Calculated maximum atomic spin moment and density of states near the Fermi level for point defects in crystals that contain iron

Using VASP with r2SCAN, we computed the maximum atomic spin moment and density of states near the Fermi level of 9 point defects in crystals that contain iron. The results are listed in the table. All crystals had first been relaxed with PBEsol, and these structures were then used for the calculations.

<table>
<tr><th>crystal</th><th>crystal structure</th><th>defect</th><th>max. spin moment of an atom (μB)</th><th>DOS within 0.4 eV of the Fermi level (states/eV per atom)</th></tr>
<tr><td>SrFeO2</td><td>P4/mmm</td><td>Bi-doped, cell of 32 atoms</td><td>3.534</td><td>0.24</td></tr>
<tr><td>ZrFe4P2</td><td>P4_2/mnm</td><td>O-doped, cell of 28 atoms</td><td>2.257</td><td>0.72</td></tr>
<tr><td>FeCo</td><td>CsCl type</td><td>Rh-doped, cell of 32 atoms</td><td>2.999</td><td>0.46</td></tr>
<tr><td>NbFe2</td><td>P6_3/mmc</td><td>25% Hf</td><td>2.325</td><td>0.89</td></tr>
<tr><td>Fe</td><td>hcp</td><td>Zn-doped, cell of 36 atoms</td><td>2.625</td><td>0.98</td></tr>
<tr><td>Fe3Co2Ni</td><td>P4/mmm</td><td>Fe-on-Ni antisite, cell of 24 atoms</td><td>2.971</td><td>0.65</td></tr>
<tr><td>Fe2Co3Ni3</td><td>P4mm</td><td>16.7% Zn</td><td>2.929</td><td>0.66</td></tr>
<tr><td>Fe6Ge2B</td><td>P-62m</td><td>Ge vacancy, cell of 26 atoms</td><td>2.684</td><td>0.52</td></tr>
<tr><td>FeNi3</td><td>Cu3Au type</td><td>Mg-doped, cell of 32 atoms</td><td>3.133</td><td>0.62</td></tr>
</table>

- I found that a higher density of states near the Fermi level usually went together with a smaller maximum atomic spin moment.
- An exception to this was Zn-doped Fe: its density of states near the Fermi level (0.98 states/eV per atom) was higher than that of O-doped ZrFe4P2 (0.72 states/eV per atom), but its maximum atomic spin moment (2.625 μB) was larger than that of O-doped ZrFe4P2 (2.257 μB).
- A second departure from the tendency appeared for the Fe-on-Ni antisite in Fe3Co2Ni against the Ge vacancy in Fe6Ge2B. The higher density of states near the Fermi level belonged to the Fe-on-Ni antisite in Fe3Co2Ni (0.65 states/eV per atom, compared with 0.52 states/eV per atom for the Ge vacancy in Fe6Ge2B), but the maximum atomic spin moment we calculated for the Fe-on-Ni antisite in Fe3Co2Ni (2.971 μB) is larger than that for the Ge vacancy in Fe6Ge2B (2.684 μB).
- The highest density of states near the Fermi level in the table was found for Zn-doped Fe, at 0.98 states/eV per atom, while the lowest density of states near the Fermi level was that of Bi-doped SrFeO2, at 0.24 states/eV per atom.